**Calculated gap between filled and empty levels, maximum atomic spin moment and distance to the site's neighbours for point defects in crystals that contain molybdenum**

Here we collect 7 point defects in crystals that contain molybdenum and list their gap between filled and empty levels, maximum atomic spin moment and distance to the site's neighbours. All values were calculated with PBEsol, using GPAW 26.7.0.

```
crystal             defect  gap between filled and empty levels (eV)  max. spin moment of an atom (μB)  mean distance to neighbours (Å)
MoSeS      8.33% Bi, sheet                                     0.076                              0.23                             2.73
WMoTe2S2      25% V, sheet                                     0.000                              0.36                             2.49
Mo2TeSeS2    25% Fe, sheet                                     0.000                              1.74                             2.41
MoTeS       8.33% P, sheet                                     0.151                              0.13                             2.40
MoS2        4.17% P, sheet                                     0.051                              0.14                             2.38
W2MoSe2S4    25% Fe, sheet                                     0.000                              1.73                             2.32
MoO3        8.33% P, sheet                                     0.613                              0.29                             2.22
```

In most cases, going to a crystal with a larger maximum atomic spin moment brings a smaller gap between filled and empty levels. MoO3 with 8.33% P and MoS2 with 4.17% P run against this: MoO3 with 8.33% P has the larger maximum atomic spin moment (0.29 μB against 0.14 μB), yet its gap between filled and empty levels is larger (0.613 eV against 0.051 eV).